Using PET-OMAD-S in UPET, we computed the density and mean nearest-neighbour distance of 8 crystals of three elements. The table summarizes what came out. The mean atomic mass in the table is not a calculated result. It follows directly from the formula.

| crystal | structure | density (g/cm³) | mean atomic mass (u) | mean nearest-neighbour distance (Å) |
|---|---|---|---|---|
| CaMgC4 | Cmmm | 2.097 | 18.74 | 1.61 |
| NaPbI3 | cubic perovskite | 4.241 | 122.18 | 3.36 |
| CdSnS2 | P-4m2 | 4.263 | 73.81 | 2.60 |
| ZrCo2Si6 | P-3m1 | 4.858 | 41.96 | 2.33 |
| SiGeSn2 | P3m1 | 5.082 | 84.53 | 2.56 |
| Al3GaTe4 | I-42m | 5.279 | 82.63 | 2.81 |
| Ga5Sb3As2 | R3m | 5.482 | 86.37 | 2.54 |
| SnPb3Se4 | R3m | 7.802 | 132.02 | 2.95 |

Of the crystals listed, NaPbI3 has the largest mean nearest-neighbour distance (3.36 Å) and CaMgC4 has the smallest mean nearest-neighbour distance (1.61 Å). In most rows, a larger mean nearest-neighbour distance is paired with a higher mean atomic mass. Treat this as a tendency, not a rule. CdSnS2 and Ga5Sb3As2 go against this tendency. The mean nearest-neighbour distance of CdSnS2 (2.60 Å) is larger than that of Ga5Sb3As2 (2.54 Å), yet its mean atomic mass (73.81 u) is lower than the mean atomic mass of Ga5Sb3As2 (86.37 u).